The layer spacing, energy above the bulk and mean nearest-neighbour distance shown here were calculated for 11 sheets that contain selenium with SevenNet at the SevenNet-0+D3(BJ) level.

```
crystal         form  layer spacing (Å)  energy above the bulk (J/m²)  mean nearest-neighbour distance (Å)
GaIn3Se4    2 layers              8.357                          0.30                               2.5887
In2SeS      3 layers              8.204                          0.31                               2.5983
Ga2SeS      2 layers              7.825                          0.31                               2.4068
GaSe        3 layers              8.054                          0.32                               2.4600
In2TeSe     3 layers              8.572                          0.33                               2.7587
Ga2TeSe     3 layers              8.150                          0.33                               2.4970
PtSnSe2S2   2 layers              5.342                          0.41                               2.4808
HgSnSe2     3 layers              7.955                          0.41                               2.7009
ZrHf2Se4S2  2 layers              5.926                          0.44                               2.5948
MoSe2       2 layers              6.383                          0.54                               2.5333
WSe2        2 layers              6.420                          0.57                               2.5394
```

Layer spacing and energy above the bulk mostly change in opposite directions, with larger layer spacings going along with lower energies above the bulk. The trend does not always hold. In2TeSe has a larger layer spacing than Ga2SeS (8.572 Å against 7.825 Å), yet its energy above the bulk is higher: 0.33 J/m² compared with 0.31 J/m². The layer spacing ranges from 5.342 Å for PtSnSe2S2 to 8.572 Å for In2TeSe.